We begin with a table of 9 crystals with the half-Heusler structure that contain lead and their Fermi velocity, density and lattice parameter a. The values come from calculations with PBEsol, carried out in VASP.

```
crystal  mean Fermi velocity (×10⁵ m/s)  density (g/cm³)   a (Å)
YGaPb                               5.3             7.65  6.8241
YCdPb                               5.2             8.11  6.9415
YZnPb                               5.7             8.19  6.6436
LiTbPb                              0.2             8.54  6.6197
MnCoPb                              2.7             9.82  6.0109
ErZnPb                              0.8             9.94  6.6493
NiPbC                               5.4            10.11  5.6740
PtSiPb                              8.1            11.46  6.2947
CdPtPb                              9.5            12.39  6.5095
```

The density of CdPtPb, 12.39 g/cm³, is the highest in the table, while that of YGaPb, 7.65 g/cm³, is the lowest. There is a tendency in the table for the lattice parameter a to be smaller where the density is higher. ErZnPb and LiTbPb are one example that goes against this tendency. ErZnPb has the higher density (9.94 g/cm³ against 8.54 g/cm³), but its lattice parameter a is larger: 6.6493 Å against 6.6197 Å.